**Nickel-doped crystals that contain oxygen: change in volume per atom, gap between filled and empty levels and distance to the site's neighbours**

For this report I calculated the change in volume per atom, gap between filled and empty levels and distance to the site's neighbours of 10 nickel-doped crystals that contain oxygen, using PBEsol in VASP, and the results are gathered in the table below.

| crystal | crystal structure | defect | change in volume (%) | gap between filled and empty levels (eV) | mean distance to neighbours (Å) |
|---|---|---|---|---|---|
| MgZn2CdO4 | Amm2 | Ni-doped, cell of 32 atoms | -0.381 | 0.0 | 1.957 |
| Ba2HfTiO6 | Fm-3m | Ni-doped, cell of 40 atoms | -2.235 | 0.1 | 1.977 |
| BaSrTi2O6 | Amm2 | Ni-doped, cell of 40 atoms | -1.675 | 0.3 | 1.920 |
| ScBO3 | R-3c | Ni-doped, cell of 40 atoms | 2.184 | 0.0 | 1.738 |
| NaLiTaNbO6 | R3 | Ni-doped, cell of 40 atoms | -1.074 | 0.0 | 2.173 |
| TiMnO3 | R3c | Ni-doped, cell of 40 atoms | -0.797 | 0.4 | 2.068 |
| MgZnCdO3 | Cm | Ni-doped, cell of 36 atoms | -0.261 | 0.0 | 1.946 |
| CrFeO3 | R-3 | Ni-doped, cell of 40 atoms | -0.320 | 0.0 | 1.979 |
| SrTiO3 | cubic perovskite | Ni-doped, cell of 35 atoms | -1.851 | 1.0 | 1.888 |
| Sr2HfTiO6 | I4/m | Ni-doped, cell of 40 atoms | -1.489 | 0.7 | 1.903 |

In most cases a larger gap between filled and empty levels goes with a smaller change in volume per atom. One exception concerns Ni-doped Sr2HfTiO6 and Ni-doped Ba2HfTiO6. The gap between filled and empty levels is larger for Ni-doped Sr2HfTiO6 (0.7 eV) than for Ni-doped Ba2HfTiO6 (0.1 eV), while the change in volume per atom of Ni-doped Sr2HfTiO6, at -1.489 %, is larger than that of Ni-doped Ba2HfTiO6, at -2.235 %. If the table is split into the 3 crystals that contain strontium and the remainder, the mean gap between filled and empty levels is 0.7 eV for the first group and 0.1 eV for the second.